Computed ionisation energy and minimum direct gap, films that contain selenium

This table holds ionisation energy and minimum direct gap of 19 films that contain selenium, each computed with PBEsol using GPAW 26.7.0. Before these runs, all structures were relaxed using PBE.

```
crystal            crystal structure    film  ionisation energy (eV)  minimum direct gap (eV)
SnPbTeSe(11-20)                  R3m   8.9 Å                     4.6                      0.9
MgSe(110)                  rock salt   7.8 Å                     5.3                      1.2
SrAgSeF(100)                  P4/nmm   8.4 Å                     3.8                      0.7
Zn3Se2S(11-20)                  P3m1   6.0 Å                     5.9                      2.1
ZnCdSe2(11-20)                  P3m1   4.2 Å                     6.0                      2.3
Pb3TeSeS(11-20)                 P3m1   8.9 Å                     4.8                      1.2
Cd4Te3Se(010)                     Cm   9.2 Å                     5.5                      1.5
MgCdSe2(11-20)                  P3m1   6.5 Å                     6.0                      2.1
CuSbSe2(010)                    Pnma   4.0 Å                     4.6                      0.8
ZnCdHgSe3(11-20)                P3m1   6.4 Å                     5.6                      1.3
SnPbSe2(100)                  P4/nmm   8.7 Å                     4.4                      0.9
MgZn2SeS2(11-20)                P3m1   7.9 Å                     6.1                      2.4
Zn4TeSe2S(11-20)                P3m1   6.1 Å                     5.8                      2.1
Zn3Be3Se2S4(010)                  Cm   5.6 Å                     6.3                      2.6
Na3PSe4(100)                 P-42_1c  11.1 Å                     5.4                      1.4
Bi2Sb2Te3Se3(010)                 Cm   8.4 Å                     4.7                      0.9
Pb3SeS2(100)                    C2/m  19.3 Å                     4.4                      0.4
Cd3SeS2(11-20)                  P3m1   8.5 Å                     6.0                      1.5
Sn3Te2Se(11-20)                P-3m1   4.5 Å                     4.7                      1.2
```

- As a rule, though not without exceptions, a crystal with a higher ionisation energy also has a larger minimum direct gap.
- Cd3SeS2(11-20) and Zn4TeSe2S(11-20) run against this: Cd3SeS2(11-20) has the higher ionisation energy (6.0 eV against 5.8 eV), yet its minimum direct gap is smaller, 1.5 eV against 2.1 eV.
- With almost equal ionisation energy, 6.1 eV for MgZn2SeS2(11-20) and 6.0 eV for Cd3SeS2(11-20), the two still differ clearly in minimum direct gap, at 2.4 eV and 1.5 eV.